### Calculated band gaps on the k-point mesh, crystals that contain oxygen

We calculate band gaps on the k-point mesh for 13 crystals that contain oxygen with r2SCAN, running VASP, and list the results below. We take structures that were relaxed beforehand with PBE+U, not with the method of these calculations. Zero stands for any gap under 0.1 eV. The column of mean atomic mass comes from the chemical formula alone.

| crystal | gap on the k-point mesh (eV) | mean atomic mass (u) |
|---|---|---|
| Na3Li5MnO6 (Cmc2_1) | 0.8 | 17.0 |
| LuFe3B4O12 (R32) | 1.6 | 28.9 |
| CaCr2Ge2O8 (P-3c1) | 1.5 | 32.1 |
| YVO4 (I4_1/amd) | 3.1 | 34.0 |
| Ni2AsO5 (I4_1/amd) | 0.0 | 34.0 |
| MnCdSiO5 (C2/c) | 1.2 | 34.4 |
| TbMn4Co3O12 (Im-3) | 0.0 | 37.4 |
| Sr3V2O5F2 (I4/mmm) | 0.0 | 40.2 |
| Ca2CoReO6 (P2_1/c) | 0.0 | 42.1 |
| Sr3Co2O5 (Immm) | 0.9 | 46.1 |
| ScFe2BiO6 (R3) | 1.8 | 46.2 |
| MnFeBi2O6 (P2_1/c) | 0.1 | 62.5 |
| Tb2V2Tl2O7 (P-3m1) | 0.4 | 72.3 |

For this set, knowing the band gap on the k-point mesh tells us little about the mean atomic mass.

Calculations of this kind leave open whether every crystal here can be made. Some of them exist only on paper.